Computed effective hole mass, effective electron mass and band gap for crystals that contain lithium

The table lists the effective hole mass, effective electron mass and band gap of 6 crystals that contain lithium, calculated with rev-vdW-DF2 in CP2K. Lattice parameters and atomic positions were fixed at the values from an r2SCAN relaxation.

```
crystal                hole mass (mₑ)  electron mass (mₑ)  band gap (eV)
Li5Cl2F3 (R-3m)                  0.86               0.704            4.6
CsLiSn4Cl10 (I422)               1.57               0.614            2.9
KLiSn4Cl10 (I422)                1.26               0.590            2.9
NaLiSn4Cl10 (I422)               1.15               0.580            2.7
Cs3RbLi2In2Br12 (R3m)            1.24               0.506            2.1
Cs3RbLi2In2I12 (R3m)             0.94               0.408            1.0
```

In most cases, the larger the effective electron mass, the larger the band gap. Averaged over the 3 crystals that contain caesium, the band gap is 2.0 eV, against 3.4 eV for the rest.

The calculations say nothing about whether every one of these crystals can be made. Some are purely hypothetical.